We report the volume per atom and density of 12 crystals that contain scandium. All values were computed with rev-vdW-DF2 in VASP.

| crystal | volume per atom (Å³) | density (g/cm³) |
|---|---|---|
| Sc3InN (Pm-3m) | 17.52 | 5.00 |
| Sc3SbTe6 (R3m) | 30.36 | 5.59 |
| ScGe2BiS5 (R3m) | 22.59 | 4.57 |
| Sc3AlN4 (Pmmm) | 10.69 | 4.23 |
| ScGe2BiSe5 (R3m) | 25.36 | 5.78 |
| Sc6Te7Se2 (C2/m) | 28.59 | 5.11 |
| Sc2GaCu (P4/mmm) | 17.81 | 5.20 |
| ScSe (NiAs type) | 20.42 | 5.04 |
| Sc3InC (Pm-3m) | 18.54 | 4.69 |
| Sc2Ge2Sb2Te3Se5 (Pm) | 26.75 | 5.57 |
| ScGeSbSe4 (R3m) | 24.84 | 5.30 |
| ScGe2BiTe5 (R3m) | 30.30 | 6.31 |

Crystals with a higher density tend to have a larger volume per atom. The trend is not strict. Sc2GaCu and ScGe2BiS5 run against this trend. Sc2GaCu has the higher density (5.20 g/cm³ against 4.57 g/cm³). Yet its volume per atom is smaller (17.81 Å³ against 22.59 Å³). The trend likewise fails for ScGe2BiSe5 and Sc6Te7Se2. With 5.78 g/cm³ against 5.11 g/cm³, ScGe2BiSe5 has the higher density. The volume per atom of ScGe2BiSe5 (25.36 Å³) is still smaller than that of Sc6Te7Se2 (28.59 Å³). The density follows from two quantities, the mean atomic mass and the volume per atom. Their ratio, in u per Å³, is converted to g/cm³ by a factor of 1.6605. Sc6Te7Se2 and ScSe have nearly the same density, at 5.11 g/cm³ and 5.04 g/cm³. Their volumes per atom differ clearly, at 28.59 Å³ and 20.42 Å³. Moving one element down its group gives ScGe2BiS5 4.57 g/cm³, ScGe2BiSe5 5.78 g/cm³, ScGe2BiTe5 6.31 g/cm³. The density increases steadily. Averaged over the 4 crystals that contain tellurium, the density is 5.64 g/cm³. The other crystals give a mean of 4.98 g/cm³.